Below are the calculated gap between filled and empty levels, outward shift of the neighbours, maximum shift of a host atom and defect formation energy of 6 point defects in crystals that contain iodine. All values were obtained with PBE in Quantum ESPRESSO.

| crystal | crystal structure | defect | gap between filled and empty levels (eV) | mean outward shift of neighbours (Å) | max. shift of a host atom (Å) | defect formation energy (eV) |
|---|---|---|---|---|---|---|
| LiPbIO | C2/m | I vacancy, cell of 23 atoms | 0.000 | 0.4 | 0.65 | 2.927 |
| LiIO3 | P6_3 | Li vacancy, cell of 29 atoms | 0.000 | 0.1 | 0.55 | 4.861 |
| Cs2HgPdI6 | I4/mmm | Hg-on-Pd antisite, cell of 40 atoms | 0.373 | 0.2 | 0.24 | 0.282 |
| SrI2 | fluorite | Sr vacancy, cell of 23 atoms | 0.000 | 0.1 | 0.11 | 6.359 |
| Cs4I3Br | Im-3m | I-on-Br antisite, cell of 32 atoms | 3.768 | 0.1 | 0.07 | 0.336 |
| Y3C2I | P-3m1 | I vacancy, cell of 23 atoms | 0.000 | 0.0 | 0.02 | 2.712 |

- Of the crystals listed, the I vacancy in LiPbIO has the largest maximum shift of a host atom (0.65 Å) and the I vacancy in Y3C2I the smallest maximum shift of a host atom (0.02 Å).
- As a rule, though with exceptions, the crystals with a larger outward shift of the neighbours also have a larger maximum shift of a host atom.
- The Hg-on-Pd antisite in Cs2HgPdI6 and the Li vacancy in LiIO3 run against this tendency: the Hg-on-Pd antisite in Cs2HgPdI6 has the larger outward shift of the neighbours (0.2 Å against 0.1 Å), yet its maximum shift of a host atom is smaller (0.24 Å against 0.55 Å).